Selenium vacancies and their calculated maximum shift of a host atom and outward shift of the neighbours

The following table holds calculated values. It gives the maximum shift of a host atom and outward shift of the neighbours for 8 selenium vacancies. The calculations used CHGNet 0.3.0+D3(BJ) in the chgnet package.

| crystal | crystal structure | defect | max. shift of a host atom (Å) | mean outward shift of neighbours (Å) |
|---|---|---|---|---|
| WSeS | P6_3mc | Se vacancy, cell of 23 atoms | 0.038 | −0.008 |
| ZrSe2 | CdI2 type | Se vacancy, cell of 26 atoms | 0.150 | 0.150 |
| Ga2In2Se3S | R3m | Se vacancy (site 3 of 3), cell of 31 atoms | 0.227 | −0.223 |
| W2Se3S | P3m1 | Se vacancy (site 3 of 3), cell of 23 atoms | 0.043 | 0.005 |
| In4TeSeS2 | P3m1 | Se vacancy (site 2 of 2), cell of 47 atoms | 0.519 | −0.518 |
| HfSe2 | CdI2 type | Se vacancy, −0.75% biaxial strain in the (0001) plane, cell of 26 atoms | 0.127 | 0.127 |
| BaSe | I4/mmm | Se vacancy, −0.75% biaxial strain in the (001) plane, cell of 31 atoms | 0.090 | 0.073 |
| BeSe | zinc blende | Se vacancy, cell of 53 atoms | 0.292 | 0.292 |

The outward shift of the neighbours does not follow the maximum shift of a host atom in any clear way here. 4 crystals in the table contain sulfur. Their mean outward shift of the neighbours is −0.186 Å. The mean for the other crystals is 0.161 Å. The Se vacancy in BeSe has the largest outward shift of the neighbours in the table, at 0.292 Å. The Se vacancy in In4TeSeS2 has the smallest, at −0.518 Å.